## Transverse speed of sound, longitudinal speed of sound, shear modulus and density calculated for crystals that contain hafnium

The following table summarizes the transverse speed of sound, longitudinal speed of sound, shear modulus and density of 12 crystals that contain hafnium, as calculated with MACE at the MACE-MPA-0 level.

```
crystal               transverse speed of sound (km/s)  longitudinal speed of sound (km/s)  shear modulus (GPa)  density (g/cm³)
ZrHf2CN2 (I4mm)                                    3.9                               6.679                  169             11.2
HfMoN2 (P-3m1)                                     3.2                               6.099                  116             11.1
Hf3V2N5 (Immm)                                     3.2                               5.833                  108             10.9
HfTiNb2N4 (Pmm2)                                   4.3                               7.572                  166              9.1
HfTiCrN3 (I4mm)                                    3.4                               6.389                   99              8.7
Hf2Si2SeS (P4mm)                                   3.3                               5.475                   90              8.4
ZrHfO4 (R-3m)                                      3.4                               6.621                   93              8.3
La4Hf3TiO14 (R-3m)                                 3.4                               6.315                   87              7.3
SrHfRu2Si2 (P4mm)                                  2.4                               4.459                   41              7.2
HfSiGe2Sn4O16 (Fmmm)                               3.8                               6.939                   98              6.6
MgHfAl2O6 (P-3m1)                                  3.4                               6.790                   62              5.5
HfSn3Se4S4 (R3m)                                   2.0                               3.348                   20              5.2
```

A tendency for the longitudinal speed of sound to be higher in crystals whose transverse speed of sound is higher can be seen in the table. Contrary to this tendency, Hf2Si2SeS has a higher transverse speed of sound than HfMoN2 (3.3 km/s against 3.2 km/s), while its longitudinal speed of sound is lower (5.475 km/s against 6.099 km/s). The highest transverse speed of sound in the table is found for HfTiNb2N4 (4.3 km/s), and the lowest for HfSn3Se4S4 (2.0 km/s).